The table lists the work function and density of states near the Fermi level of 9 films that contain mercury, calculated with r2SCAN in VASP. Before these calculations, each structure was relaxed with PBEsol.

| crystal | crystal structure | film | work function (eV) | DOS within 0.2 eV of the Fermi level (states/eV per atom) |
|---|---|---|---|---|
| Ti3Au4Hg2(001) | – | 13 Å, Hg at the surface | 4.5 | 0.5 |
| RbHg2(100) | Imma | 8.0 Å | 2.6 | 0.5 |
| Ca2CdHg(110) | – | 10 Å, Cd at the surface | 3.3 | 0.7 |
| Mg2Hg(100) | Pnma | 6.1 Å | 3.6 | 0.4 |
| Li4Cd2AgHg(110) | – | 9 Å, Hg at the surface | 3.9 | 0.4 |
| La3Cu4Hg2(11-20) | – | 8 Å, Cu at the surface | 3.2 | 0.9 |
| Y2AuHgPb2(110) | – | 10 Å, Hg at the surface | 4.4 | 0.6 |
| K2AuHg3(110) | – | 9 Å, Au at the surface | 3.0 | 0.3 |
| La3Ga4Hg2(11-20) | – | 8 Å, Ga at the surface | 3.8 | 0.7 |

Across these crystals, the density of states near the Fermi level does not follow the work function in any clear way. Range of the density of states near the Fermi level: from 0.3 states/eV per atom for K2AuHg3(110) to 0.9 states/eV per atom for La3Cu4Hg2(11-20).